# Computed band gaps across crystals with the rock-salt structure

Collected here are the band gaps of 14 crystals with the rock-salt structure, as obtained from MS2 calculations in GPAW. Before these calculations, all structures were relaxed with PBEsol. Derived from the formula alone, the mean atomic mass is not a calculated result.

| crystal | band gap (eV) | mean atomic mass (u) |
|---|---|---|
| NaH | 4.32 | 12.00 |
| VN | 0.00 | 32.47 |
| KCl | 5.91 | 37.27 |
| ZnO | 0.89 | 40.69 |
| AlAs | 0.00 | 50.95 |
| SrO | 3.58 | 51.81 |
| NaI | 4.56 | 74.95 |
| KI | 4.76 | 83.00 |
| HfN | 0.00 | 96.25 |
| GeSb | 0.00 | 97.19 |
| PbS | 0.32 | 119.63 |
| CdTe | 0.00 | 120.00 |
| ScBi | 0.00 | 126.97 |
| CsI | 4.69 | 129.91 |

For AlAs, the mean atomic mass is 50.95 u and the band gap is 0.00 eV. For SrO, the mean atomic mass is nearly the same at 51.81 u, while the band gap is clearly different at 3.58 eV. No clear relation between mean atomic mass and band gap appears in this table. Taken on their own, the 3 crystals that contain iodine give a mean band gap of 4.67 eV, against 1.37 eV for the rest.